## Computed values for crystals that contain beryllium: densities

For 14 crystals that contain beryllium, the densities were calculated with PBE, using VASP, and are collected in the table below. The mean atomic mass in the table is fixed by the formula of each crystal, so no calculation is needed for it.

```
crystal              mean atomic mass (u)  density (g/cm³)
Y3Be2 (Pm-3m)                        56.9             3.47
Be3TeSe2 (I4mm)                      52.1             4.36
Ta2Be (F-43m)                       123.6            10.65
BeS2 (fluorite)                      24.4             2.65
Be3CdSe4 (Pmn2_1)                    56.9             4.73
Be3GeO (Pm-3m)                       23.1             4.00
CsBe3Ag (Pm-3m)                      53.6             4.27
BeH2 (rutile)                         3.7             1.08
ZnBe3Se (P4/mmm)                     34.3             4.15
Ta2BeP4 (P4/mmm)                     70.7             8.04
BeTl2 (cubic Laves)                 139.3             7.81
ZnBe3Se4 (P-4m2)                     51.0             4.45
MgBe2SeS2 (P-6m2)                    30.9             3.20
Be2Se (Pnma)                         32.3             3.77
```

Crystals with a higher mean atomic mass tend to have a higher density as well, though not without exception. The trend does not hold for Y3Be2 and ZnBe3Se4. Although Y3Be2 has the higher mean atomic mass, 56.9 u compared with 51.0 u, its density of 3.47 g/cm³ is lower than that of ZnBe3Se4, 4.45 g/cm³. Although the atoms of Y3Be2 are heavier, Y3Be2 is the less dense of the two, because its atoms take up more room: 27.3 Å³ per atom against 19.1 Å³ for ZnBe3Se4. The highest density belongs to Ta2Be, at 10.65 g/cm³. The lowest density belongs to BeH2, at 1.08 g/cm³.